**Calculated values for point defects in crystals that contain germanium: outward shift of the neighbours and maximum shift of a host atom**

The table that follows gives calculated values of outward shift of the neighbours and maximum shift of a host atom for 8 point defects in crystals that contain germanium. All calculations were run in UPET with PET-OMat-S.

| crystal | crystal structure | defect | mean outward shift of neighbours (Å) | max. shift of a host atom (Å) |
|---|---|---|---|---|
| Ge3Sn | P3m1 | Ge vacancy (next to 4 Ge), cell of 35 atoms | -0.605 | 2.17 |
| ScGeBiTe4 | – | Te vacancy (next to 3 Ge and 3 Sc), sheet, cell of 27 atoms | -0.112 | 0.84 |
| TiVSi2Ge2 | F222 | Ge vacancy, cell of 35 atoms | -0.057 | 0.22 |
| GaAuGeSe4 | I-4 | Ge-on-Se antisite, cell of 35 atoms | -0.006 | 0.21 |
| Si3Ge3N8 | Cc | N vacancy (site 8 of 8), cell of 27 atoms | -0.013 | 0.13 |
| ThRu2Ge2 | I4/mmm | Th vacancy, cell of 24 atoms | 0.013 | 0.08 |
| SiGe2Sn | Cm | Ge-on-Si antisite (site 3 of 3), cell of 36 atoms | 0.052 | 0.05 |
| Si2GeSn | R3m | Si-on-Ge antisite, cell of 28 atoms | -0.050 | 0.05 |

A larger maximum shift of a host atom generally goes along with a smaller outward shift of the neighbours in this table. Counter to this trend, the maximum shift of a host atom of the Ge-on-Se antisite in GaAuGeSe4 (0.21 Å) is larger than that of the Si-on-Ge antisite in Si2GeSn (0.05 Å), and yet the outward shift of the neighbours of the Ge-on-Se antisite in GaAuGeSe4 (-0.006 Å) is larger than that of the Si-on-Ge antisite in Si2GeSn (-0.050 Å). Splitting the table, one finds a mean maximum shift of a host atom of 0.11 Å among the 4 crystals that contain silicon and of 0.82 Å among the others.